# Maximum gap near the Fermi level, distance to the site's neighbours and change in volume per atom for a set of aluminium-doped crystals that contain sulfur

The maximum gap near the Fermi level, distance to the site's neighbours and change in volume per atom in the following table were computed in VASP 6.6.1 with PBEsol, for 19 aluminium-doped crystals that contain sulfur.

\begin{tabular}{lrrrrr}
\hline
crystal & crystal structure & defect & max. gap near the Fermi level (eV) & mean distance to neighbours (Å) & change in volume (\%) \\
\hline
Fe2S3O12 & R-3 & Al-doped, cell of 34 atoms & 0.955 & 1.89 & -2.809 \\
GeCS4 & I-4 & Al-doped, cell of 30 atoms & 1.575 & 2.28 & -0.884 \\
Cu2ZnSnS4 & I-4 & Al-doped, cell of 32 atoms & 0.320 & 2.28 & -1.829 \\
MgHgS2 & R3m & Al-doped, +1.5\% biaxial strain in the (0001) plane, cell of 28 atoms & 0.835 & 2.29 & -0.804 \\
Cd3HgS4 & Amm2 & Al-doped, cell of 32 atoms & 0.660 & 2.29 & -0.737 \\
Cd2HgS3 & I-4m2 & Al-doped, cell of 30 atoms & 0.565 & 2.29 & -0.829 \\
ZnS & P6\_3mc & Al-doped, cell of 36 atoms & 1.909 & 2.29 & 1.303 \\
CdZnS2 & P-4m2 & Al-doped, cell of 32 atoms & 1.415 & 2.30 & -0.098 \\
ZnIn2S4 & I4\_1/amd & Al-doped, cell of 28 atoms & 1.150 & 2.30 & 0.348 \\
Zn2Cd2SeS3 & Cm & Al-doped, cell of 32 atoms & 1.196 & 2.30 & -0.431 \\
Zn3Cd3Se2S4 & P3m1 & Al-doped, cell of 36 atoms & 0.941 & 2.37 & -0.074 \\
In2S3 & P6\_1 & Al-doped, cell of 30 atoms & 1.720 & 2.40 & -1.512 \\
Zn5HgSe3S3 & P3m1 & Al-doped, cell of 36 atoms & 0.565 & 2.42 & 1.279 \\
MgSc2S4 & spinel & Al-doped, cell of 28 atoms & 1.496 & 2.44 & -1.426 \\
Zn2TeS & R3m & Al-doped, cell of 28 atoms & 0.249 & 2.44 & 1.424 \\
Mg3ZnS4 & P-6m2 & Al-doped, cell of 32 atoms & 1.611 & 2.44 & 0.689 \\
Mg2ZnS3 & P-3m1 & Al-doped, cell of 24 atoms & 1.352 & 2.48 & 0.328 \\
Sn2SeS3 & Imm2 & Al-doped, cell of 24 atoms & 0.278 & 2.50 & -2.814 \\
Pb2SeS & R-3m & Al-doped, cell of 28 atoms & 0.506 & 2.56 & -2.720 \\
\hline
\end{tabular}

The maximum gap near the Fermi level does not follow the change in volume per atom in any obvious pattern here. Of all the crystals here, Al-doped Zn2TeS has the largest change in volume per atom (1.424 %), while Al-doped Sn2SeS3 has the smallest (-2.814 %). Taking the 10 crystals that contain zinc on their own, their change in volume per atom averages 0.294 %, against -1.615 % for the rest. Compare Al-doped Fe2S3O12 and Al-doped Sn2SeS3. Their changes in volume per atom are -2.809 % and -2.814 %, nearly equal, but their maximum gaps near the Fermi level are 0.955 eV and 0.278 eV.